### Band gaps for a set of crystals of two elements

The band gaps given here for 11 crystals of two elements were calculated, with TASK as the method and GPAW as the code. The crystal structures were relaxed beforehand with PBEsol, a different method from the one used for these values. The mean atomic mass is not a result of the calculations. It follows directly from the formula.

```
crystal            band gap (eV)  mean atomic mass (u)
InTe (Immm)                0.000                 121.2
PtAs2 (Pa-3)               0.487                 115.0
RuSe2 (Pnnm)               0.848                  86.3
BeSe (NiAs type)           1.413                  44.0
GeSe2 (P3_121)             1.662                  76.9
SiC (zinc blende)          1.979                  20.0
In2O3 (R-3c)               2.717                  55.5
AlP (wurtzite)             2.963                  29.0
PbF2 (fluorite)            6.318                  81.7
InF3 (R-3c)                6.707                  43.0
AlF3 (ReO3 type)          11.330                  21.0
```

As a rule, the band gap tends to be smaller where the mean atomic mass is higher. Against the tendency, the band gap of PbF2 is larger than that of BeSe (6.318 eV against 1.413 eV), even though PbF2 has the higher mean atomic mass (81.7 u against 44.0 u). Likewise, InF3 has a higher mean atomic mass than SiC, at 43.0 u compared with 20.0 u, and still its band gap is larger, with 6.707 eV for InF3 against 1.979 eV for SiC. For the 3 entries that contain fluorine, the band gap averages 8.118 eV. The remaining entries average 1.509 eV.